UPET 0.3.1 was used to calculate maximum zone-centre phonon frequency without LO shift, longitudinal speed of sound and mean nearest-neighbour distance at the PET-MAD-S 1.6+D3(BJ) level for 11 crystals that contain aluminium, and the table reports the values obtained.

| crystal | max. phonon at Γ, no LO shift (cm⁻¹) | longitudinal speed of sound (km/s) | mean nearest-neighbour distance (Å) |
|---|---|---|---|
| AlGa3Bi2As2 (Cm) | 343.0 | 4.0 | 2.52 |
| AlGaSe3 (Cm) | 408.2 | 4.4 | 2.42 |
| Al4GaSb5 (R3m) | 327.8 | 4.4 | 2.66 |
| Al4BSb5 (Imm2) | 507.6 | 4.8 | 2.51 |
| Al2Ga2InAs5 (R3m) | 381.3 | 4.9 | 2.46 |
| Al2Cu2SeS3 (C2) | 435.2 | 5.6 | 2.28 |
| Al2InAsP2 (P3m1) | 438.1 | 5.7 | 2.39 |
| Al5Sb2P3 (R3m) | 455.4 | 5.9 | 2.43 |
| Al2BP2N (P3m1) | 852.9 | 8.8 | 1.95 |
| ScAl2InN4 (R-3m) | 756.9 | 8.9 | 2.11 |
| Sc3Al4InN8 (R-3m) | 740.7 | 9.6 | 2.10 |

- In general, where the longitudinal speed of sound is higher, the mean nearest-neighbour distance is smaller.
- Al2Ga2InAs5 and AlGaSe3 deviate from this tendency. Al2Ga2InAs5 has the higher longitudinal speed of sound of the two (4.9 km/s against 4.4 km/s), yet its mean nearest-neighbour distance is larger than that of AlGaSe3 (2.46 Å against 2.42 Å).
- Al5Sb2P3 and Al2Cu2SeS3 also run counter to the tendency. Of the two, Al5Sb2P3 has the higher longitudinal speed of sound (5.9 km/s versus 5.6 km/s), while its mean nearest-neighbour distance is larger (2.43 Å versus 2.28 Å).
- The largest mean nearest-neighbour distance in the table belongs to Al4GaSb5 (2.66 Å), the smallest to Al2BP2N (1.95 Å).